**Table of maximum zone-centre phonon frequency without LO shift and Poisson's ratio for crystals of space group C2/m**

Using SevenNet with SevenNet-l3i5, I obtained the maximum zone-centre phonon frequency without LO shift and Poisson's ratio of 11 crystals of space group C2/m, listed in the table below.

| crystal | max. phonon at Γ, no LO shift (cm⁻¹) | Poisson's ratio |
|---|---|---|
| Sr2MgB2S6 | 864.89 | 0.33 |
| TiV3O8 | 739.82 | 0.33 |
| HfRuSn2O6 | 719.78 | 0.36 |
| ScIn2Cu3O6 | 642.66 | 0.37 |
| ZrTi2VN4 | 636.47 | 0.29 |
| LaInAu2O4 | 600.37 | 0.40 |
| ZrTi2TaN4 | 572.38 | 0.32 |
| TaW3Si6Ge2 | 419.27 | 0.31 |
| MgHf4Pt | 243.00 | 0.40 |
| Sc5Al2Sb7 | 194.37 | 0.36 |
| Rb6Br5Cl | 101.17 | 0.30 |

The maximum zone-centre phonon frequency without LO shift and the Poisson's ratio do not appear to be related in any clear way here. The 3 crystals that contain titanium have a mean Poisson's ratio of 0.31, compared with 0.35 for the others.